## Computed volume per atom, bulk modulus and shear modulus, crystals that contain hafnium

Here we list 17 crystals that contain hafnium together with their volume per atom, bulk modulus and shear modulus. The values are results of PET-MAD-S 1.6 calculations that we run in UPET 0.3.1.

```
crystal        structure  volume per atom (Å³)  bulk modulus (GPa)  shear modulus (GPa)
Hf3S4               C2/m                19.371               101.3                52.76
HfWSi               P3m1                17.734               155.2                59.48
ZrHfTi2Ge4          Pmm2                17.301               113.0                34.32
HfTi2TaSi4Ge4       C222                15.471               129.1                93.74
HfTi2TaSi8            Pm                14.731               141.1                97.15
HfTiV2Zn12        I4/mmm                14.341               108.2                58.41
Zr3HfC2N2           Cmmm                12.481               206.1               158.37
Hf3TaC4           P4/mmm                12.085               229.1               168.17
Zr4Hf3N7            C2/m                11.939               215.1               132.37
HfTiC2              Pmmn                11.393               223.5               176.24
HfTiW2O8            Pmmm                11.349               244.8                93.34
Hf3Mo3C2N4          P3m1                11.239               263.6               160.87
Hf2MoN3            P-3m1                11.139               243.8                96.49
Hf3CuN4            Pm-3m                11.138               272.8               152.79
HfNbN2              Ama2                11.078               230.8               184.07
HfNb2WN4            Pmm2                10.661               258.5               174.52
HfTi2TaN4           Pmm2                10.246               238.2               193.43
```

Most crystals that have a higher bulk modulus show a smaller volume per atom. One departure is seen for HfWSi, whose bulk modulus of 155.2 GPa is higher than the 108.2 GPa of HfTiV2Zn12, while its volume per atom of 17.734 Å³ is larger than the 14.341 Å³ of HfTiV2Zn12. For volume per atom, the values run between 10.246 Å³ for HfTi2TaN4 and 19.371 Å³ for Hf3S4.